## A table of mean nearest-neighbour distance, in-plane Young's modulus and ionisation energy for single layers

What follows is a table of 8 single layers together with their mean nearest-neighbour distance, in-plane Young's modulus and ionisation energy. The values are not measured but calculated, using RPBE as implemented in SIESTA.

| crystal | mean nearest-neighbour distance (Å) | in-plane Young's modulus (N/m) | ionisation energy (eV) |
|---|---|---|---|
| BN | 1.46 | 275 | 5.8 |
| HfSe2 | 2.72 | 67 | 5.6 |
| ZrSe2 | 2.73 | 62 | 5.6 |
| PtSe2 | 2.57 | 62 | 5.6 |
| BP | 1.88 | 131 | 5.1 |
| BAs | 1.98 | 111 | 4.8 |
| MoTe2 | 2.78 | 70 | 4.8 |
| BSb | 2.18 | 85 | 4.4 |

The mean nearest-neighbour distance broadly moves against the in-plane Young's modulus, so that crystals whose in-plane Young's modulus is higher tend to have a mean nearest-neighbour distance that is smaller. A departure from this tendency is seen for MoTe2 and PtSe2. Of the two, MoTe2 has the higher in-plane Young's modulus, 70 N/m compared with 62 N/m, whereas its mean nearest-neighbour distance, 2.78 Å, is larger than the 2.57 Å of PtSe2. The 4 crystals that contain boron have a mean in-plane Young's modulus of 150 N/m, whereas the others average 65 N/m.